# Calculated surface energy and mean nearest-neighbour distance of films with (311) faces

The table lists the surface energy and mean nearest-neighbour distance of 12 films with (311) faces, calculated with MACE-MPA-0 in MACE.

| crystal | crystal structure | film | surface energy (J/m²) | mean nearest-neighbour distance (Å) |
|---|---|---|---|---|
| Cu2O(311) | Pn-3m | 3.8 Å | 0.78 | 1.93 |
| VIr3(311) | Cu3Au type | 6.9 Å | 2.99 | 2.56 |
| Co(311) | fcc | 10.4 Å | 2.66 | 2.42 |
| Al2Pt(311) | antifluorite | 14.2 Å | 1.50 | 2.52 |
| Pt(311) | fcc | 4.7 Å | 1.87 | 2.65 |
| Cu3Pd(311) | Cu3Au type | 6.6 Å | 1.53 | 2.54 |
| CoSi2(311) | fluorite | 9.6 Å | 1.93 | 2.30 |
| AlNi3(311) | Cu3Au type | 4.2 Å | 2.36 | 2.41 |
| NiSi2(311) | fluorite | 14.6 Å | 1.36 | 2.32 |
| Ni(311) | fcc | 9.4 Å | 3.18 | 2.41 |
| InPt3(311) | Cu3Au type | 4.8 Å | 1.49 | 2.67 |
| Au(311) | fcc | 12.5 Å | 0.86 | 2.86 |

Of these crystals, Au(311) has the largest mean nearest-neighbour distance, at 2.86 Å, and Cu2O(311) the smallest mean nearest-neighbour distance, at 1.93 Å. No clear link between mean nearest-neighbour distance and surface energy appears here.